Table of maximum gap near the Fermi level, change in volume per atom and distance to the site's neighbours for point defects in crystals that contain silicon

For 16 point defects in crystals that contain silicon we calculated maximum gap near the Fermi level, change in volume per atom and distance to the site's neighbours with r2SCAN+D3(BJ)-ATM, using the unnamed plane-wave code, and collected the results in the table.

| crystal | crystal structure | defect | max. gap near the Fermi level (eV) | change in volume (%) | mean distance to neighbours (Å) |
|---|---|---|---|---|---|
| Si3N4 | P31c | Au-doped, cell of 28 atoms | 2.139 | 3.247 | 2.076 |
| In2Si2O7 | C2/m | 12.5% Nb | 3.324 | 3.425 | 1.854 |
| SiS2 | P2_1/c | Ga-doped, cell of 36 atoms | 3.279 | 0.053 | 2.275 |
| Zn2Si2As3P | C2 | Ga-doped, cell of 48 atoms | 1.400 | 0.359 | 2.398 |
| SiN2 | Pa-3 | W-doped, cell of 48 atoms | 2.206 | 2.920 | 2.036 |
| SiGe5N8 | Pm | In-doped, cell of 28 atoms | 2.794 | 3.572 | 2.035 |
| MgSiP2 | I-42d | Be-doped, cell of 40 atoms | 1.612 | -1.936 | 2.276 |
| Ba3SiO5 | I4/mcm | Ge-doped, cell of 72 atoms | 3.970 | 0.480 | 1.754 |
| Si5GeC4 | I-4 | Sn-doped, cell of 40 atoms | 1.205 | 2.288 | 2.161 |
| MgSiO3 | Cmcm | In-doped, cell of 60 atoms | 5.466 | 3.540 | 2.074 |
| CdSiP2 | I-42d | 25% Zn | 1.566 | -2.711 | 2.414 |
| InSiTe3 | P-31m | S-doped, cell of 30 atoms | 0.666 | -1.427 | 2.136 |
| ZnAg2SiO4 | Pc | In-doped, cell of 32 atoms | 0.814 | 2.842 | 2.057 |
| CdSiAs2 | I-42d | Au-doped, cell of 40 atoms | 0.790 | -0.632 | 2.544 |
| Ag2HgSiTe2Se2 | C2 | Cu-doped, cell of 32 atoms | 0.492 | -1.805 | 2.547 |
| Sr3SiO | Imma | Sn-doped, cell of 40 atoms | 0.353 | 0.832 | 3.603 |

No crystal here exceeds the change in volume per atom of In-doped SiGe5N8, which is 3.572 %, and none falls below that of CdSiP2 with 25% Zn, which is -2.711 %. There is a tendency for the change in volume per atom to be smaller in crystals whose distance to the site's neighbours is larger.

Compare Au-doped Si3N4 with Ge-doped Ba3SiO5. With 2.076 Å, Au-doped Si3N4 has a larger distance to the site's neighbours than Ge-doped Ba3SiO5 (1.754 Å), and still its change in volume per atom of 3.247 % is larger than that of Ge-doped Ba3SiO5, which is 0.480 %. The distance to the site's neighbours hardly differs between Sn-doped Si5GeC4 and S-doped InSiTe3, at 2.161 Å and 2.136 Å, while the change in volume per atom is 2.288 % for Sn-doped Si5GeC4 and -1.427 % for S-doped InSiTe3. Averaged over the 3 crystals that contain phosphorus, the change in volume per atom is -1.429 %, against 1.487 % for the rest.